# Calculated densities of states near the Fermi level of crystals that contain titanium

Calculations with rSCAN in GPAW 26.7.0 gave the densities of states near the Fermi level of 20 crystals that contain titanium. The table shows the results. The geometries come from an earlier relaxation with r2SCAN. The mean atomic mass is set by the formula of each crystal. The calculations do not affect it.

| crystal | structure | DOS within 0.2 eV of the Fermi level (states/eV per atom) | mean atomic mass (u) |
|---|---|---|---|
| Ti3Ir | Pm-3n | 1.28 | 83.96 |
| Ti3AlCu2 | P4/mmm | 0.99 | 49.61 |
| TiAl | P4/mmm | 0.79 | 37.42 |
| TiAlFe2 | Heusler | 0.77 | 46.63 |
| TiWSiC | R3m | 0.68 | 67.95 |
| Ti3TaSi2Ge2 | Pmmm | 0.55 | 65.75 |
| TiMo5 | P4/mmm | 0.52 | 87.94 |
| Ti4Si3Ge | P2/m | 0.49 | 43.54 |
| TiNbCu6 | Pmm2 | 0.48 | 65.26 |
| TiTaCu6 | Pmm2 | 0.45 | 76.26 |
| TiN | rock salt | 0.41 | 30.94 |
| TiCu6Mo | Pmm2 | 0.39 | 65.64 |
| ZrTiTaAl5 | P4/mmm | 0.39 | 56.87 |
| LaTiSO2 | P4/mmm | 0.38 | 50.17 |
| ZrTi3Si3Ge | Pm | 0.36 | 48.96 |
| TiCu6W | Pmm2 | 0.36 | 76.62 |
| TiTaNbAl5 | P4/mmm | 0.31 | 57.08 |
| Ti2TaSi6 | C222 | 0.28 | 49.47 |
| Ti2MoSi6 | C222 | 0.27 | 40.02 |
| Ti2WSi6 | C222 | 0.26 | 49.79 |

There is no clear trend between the density of states near the Fermi level and the mean atomic mass among these crystals. Of all crystals here, Ti3Ir has the highest density of states near the Fermi level, with 1.28 states/eV per atom. At the other end is Ti2WSi6, with 0.26 states/eV per atom.